# Computed formation energy and band gap of crystals of space group Amm2

The table lists 10 crystals of space group Amm2 with their formation energy and band gap, calculated with PBE in Quantum ESPRESSO. The mean atomic mass needs no calculation beyond the formula itself.

| crystal | formation energy (eV/atom) | band gap (eV) | mean atomic mass (u) |
|---|---|---|---|
| MnFeS2O8 | -1.317 | 0.171 | 25.2 |
| ScNbSn2O6 | -2.274 | 2.382 | 47.1 |
| Ta2NbVO10 | -2.595 | 1.890 | 47.6 |
| SrTi2PbO6 | -2.723 | 2.264 | 48.7 |
| Y2Al2SiGe | -0.658 | 0.000 | 55.4 |
| Mn3Co3Ge2 | -0.048 | 0.000 | 60.9 |
| ZrHf3O8 | -3.468 | 4.463 | 62.9 |
| Sc2ZrRu3P3 | -1.171 | 0.000 | 64.1 |
| Hf3WO8 | -2.900 | 0.000 | 70.6 |
| La2GaCd | -0.394 | 0.000 | 115.0 |

Comparing any two crystals, the one with the larger band gap usually has the lower formation energy. The tendency does not hold for MnFeS2O8 and Hf3WO8. Although MnFeS2O8 has the larger band gap, 0.171 eV compared with 0.000 eV, its formation energy of -1.317 eV/atom is higher than the -2.900 eV/atom of Hf3WO8. A mean band gap of 1.862 eV holds for the 6 crystals that contain oxygen, against 0.000 eV for the rest.